Below are 8 crystals of space group P4/mmm. Their elastic constant C44, elastic constant C12 and longitudinal speed of sound come from PET-OMAD-S calculations carried out in UPET.

| crystal | C44 (GPa) | C12 (GPa) | longitudinal speed of sound (km/s) |
|---|---|---|---|
| ZrTaAl2 | 116.54 | 58 | 5.28 |
| Cu2AgPd | 83.16 | 116 | 4.51 |
| Ti2NbAl5 | 89.12 | 89 | 6.89 |
| NaBi | 11.39 | 9 | 2.69 |
| Al5Ag3 | 12.44 | 75 | 4.60 |
| Ti2CuAg | 70.13 | 106 | 4.77 |
| InAg6Pb | 24.22 | 82 | 3.20 |
| ZrMoCN | 86.88 | 234 | 7.38 |

Comparing any two crystals, the one with the higher longitudinal speed of sound usually has the higher elastic constant C44 too. ZrMoCN and ZrTaAl2 go against this tendency: ZrMoCN has the higher longitudinal speed of sound (7.38 km/s against 5.28 km/s), yet its elastic constant C44, 86.88 GPa, is lower than that of ZrTaAl2, 116.54 GPa. The longitudinal speed of sound hardly separates Cu2AgPd from Al5Ag3 (4.51 km/s and 4.60 km/s), while the elastic constant C44 does: 83.16 GPa for Cu2AgPd, 12.44 GPa for Al5Ag3.